# Calculated mean nearest-neighbour distance, refractive index and static permittivity of crystals that contain nitrogen

Using the unnamed code at the r2SCAN+D3(BJ) level, we calculated the mean nearest-neighbour distance, refractive index and static permittivity of 9 crystals that contain nitrogen. The results are tabulated below.

| crystal | structure | mean nearest-neighbour distance (Å) | long-wavelength refractive index | static relative permittivity |
|---|---|---|---|---|
| Ba2SiGeN4 | I-4 | 2.0236 | 2.4 | 18.61 |
| CuBC4N4 | P-43m | 1.2712 | 1.8 | 3.32 |
| CN | Pnnm | 1.4247 | 2.2 | 6.49 |
| InAlN2 | P-4m2 | 1.9692 | 2.4 | 9.99 |
| AlGa2N3 | Cm | 1.9080 | 2.2 | 9.14 |
| Mg2SiGeN4 | I-4 | 1.8449 | 2.1 | 8.45 |
| Ca2SiGeN4 | I-4 | 1.9289 | 2.2 | 14.11 |
| Si3CN4 | Pm | 1.6312 | 2.3 | 8.45 |
| Sc3GaIn2N6 | R3 | 2.0402 | 2.5 | 12.51 |

- Crystals with a larger mean nearest-neighbour distance generally have a higher static permittivity as well, although the trend is not without exceptions.
- For InAlN2 and Ca2SiGeN4 the pattern is reversed: InAlN2 has the larger mean nearest-neighbour distance (1.9692 Å vs 1.9289 Å) but the lower static permittivity (9.99 vs 14.11).
- In terms of mean nearest-neighbour distance, the extremes are Sc3GaIn2N6 (2.0402 Å) and CuBC4N4 (1.2712 Å).